# Crystals of space group R-3m that contain zinc: calculated mean nearest-neighbour distance, density and formation energy

Below are 12 crystals of space group R-3m that contain zinc with their mean nearest-neighbour distance, density and formation energy, as calculated using UPET 0.3.1 with PET-OMat-S. Mean atomic masses were derived from the formulas, not obtained from the calculations.

| crystal | mean nearest-neighbour distance (Å) | density (g/cm³) | formation energy (eV/atom) | mean atomic mass (u) |
|---|---|---|---|---|
| CaZnTe2 | 3.00 | 5.26 | -0.829 | 90.16 |
| Mg3ZnTe4 | 2.96 | 5.16 | -0.640 | 81.09 |
| K4ZnAs2 | 2.95 | 2.35 | -0.460 | 53.09 |
| ZnPb3S4 | 2.85 | 7.00 | -0.490 | 101.90 |
| ZnAl4 | 2.82 | 3.55 | 0.005 | 34.66 |
| Zn6AgAu | 2.71 | 9.27 | -0.042 | 87.14 |
| Zn4CdAu2Pd | 2.68 | 11.18 | -0.240 | 109.29 |
| Lu2Zn17 | 2.62 | 8.05 | -0.206 | 76.92 |
| Zn2SeS | 2.61 | 5.58 | -0.439 | 60.45 |
| ZnAlGa | 2.60 | 4.86 | 0.041 | 54.03 |
| ZnP3 | 2.26 | 3.74 | 0.028 | 39.58 |
| ZnCN2 | 1.48 | 3.97 | -0.082 | 26.35 |

At the top of the formation energy range sits ZnAlGa with 0.041 eV/atom. At the bottom is CaZnTe2 with -0.829 eV/atom. Mean nearest-neighbour distance and formation energy tend to move in opposite directions here, with some exceptions. Against the tendency, ZnAl4 shows a larger mean nearest-neighbour distance than Zn2SeS (2.82 Å vs. 2.61 Å), while its formation energy is higher (0.005 eV/atom vs. -0.439 eV/atom).